Films with (11-20) faces that contain phosphorus and their electron affinity, mean nearest-neighbour distance and band gap

This table covers 11 films with (11-20) faces that contain phosphorus. Their electron affinity, mean nearest-neighbour distance and band gap were calculated with LDA using VASP.

```
crystal            crystal structure   film  electron affinity (eV)  mean nearest-neighbour distance (Å)  band gap (eV)
AlGa4P5(11-20)                   R3m  5.7 Å                     5.3                               2.3193           0.27
GaBP2(11-20)                     R3m  7.0 Å                     4.9                               2.0200           0.70
AlGa4As3P2(11-20)                R3m  7.8 Å                     4.4                               2.3653           0.94
AlIn4As2P3(11-20)                R3m  8.2 Å                     4.2                               2.4775           1.15
B3SbAsP(11-20)                  P3m1  3.4 Å                     4.4                               1.9438           1.20
AlInAsP(11-20)                   R3m  8.1 Å                     4.3                               2.3996           1.21
Al2In3AsP4(11-20)                R3m  8.1 Å                     4.3                               2.4120           1.25
Ga2In2As3P(11-20)                R3m  4.1 Å                     3.9                               2.3979           1.53
AlGaPN(11-20)                   P3m1  6.9 Å                     3.8                               1.9994           1.56
Al2AsP(11-20)                   P3m1  9.8 Å                     4.1                               2.3534           1.62
Al5SbAs3P(11-20)                 R3m  4.0 Å                     4.0                               2.3825           1.77
```

A larger band gap goes, on the whole, with a smaller electron affinity. Al2AsP(11-20) runs against this tendency: its band gap of 1.62 eV is larger than that of Ga2In2As3P(11-20) (1.53 eV), yet its electron affinity, 4.1 eV, is larger than the 3.9 eV of Ga2In2As3P(11-20). A further exception is Al5SbAs3P(11-20): its band gap of 1.77 eV is larger than the 1.56 eV of AlGaPN(11-20), yet its electron affinity of 4.0 eV is larger than that of AlGaPN(11-20) (3.8 eV).